## Volume per atom and transverse speed of sound in a set of crystals of three elements

The table below lists the volume per atom and transverse speed of sound of 13 crystals of three elements, as calculated with CHGNet 0.3.0 in the chgnet package. The mean atomic mass is not a result of the calculations. It follows directly from the chemical formula.

```
crystal	volume per atom (Å³)	mean atomic mass (u)	transverse speed of sound (km/s)
K2SnF6 (P-3m1)	16.8	35	1.30
LiNbO3 (R3c)	11.2	30	3.13
TaV3O10 (P1)	11.4	35	2.64
HfWO5 (Pmma)	13.0	63	3.15
AlIn3P4 (P-43m)	24.5	62	1.35
Zn2SeS (P-4m2)	21.8	60	2.06
GaAlSb2 (P-4m2)	29.8	85	1.09
CrReO6 (P4/mmm)	13.2	42	3.91
CeRh3B (Pm-3m)	15.3	92	1.53
Rb2SnF6 (P-3m1)	18.5	45	1.44
ZrGeO4 (P2/c)	12.7	38	3.24
ZnCoO2 (Cm)	12.4	39	2.15
KNaH2 (P4/mmm)	19.0	16	2.23
```

The transverse speed of sound ranges from 1.09 km/s for GaAlSb2 to 3.91 km/s for CrReO6. As the transverse speed of sound increases, the volume per atom mostly decreases. An exception is CrReO6. Its transverse speed of sound of 3.91 km/s exceeds the 2.64 km/s of TaV3O10, but its volume per atom, 13.2 Å³, is larger than that of TaV3O10, 11.4 Å³. For the 6 crystals that contain oxygen, the transverse speed of sound averages 3.04 km/s, against 1.57 km/s for the other crystals.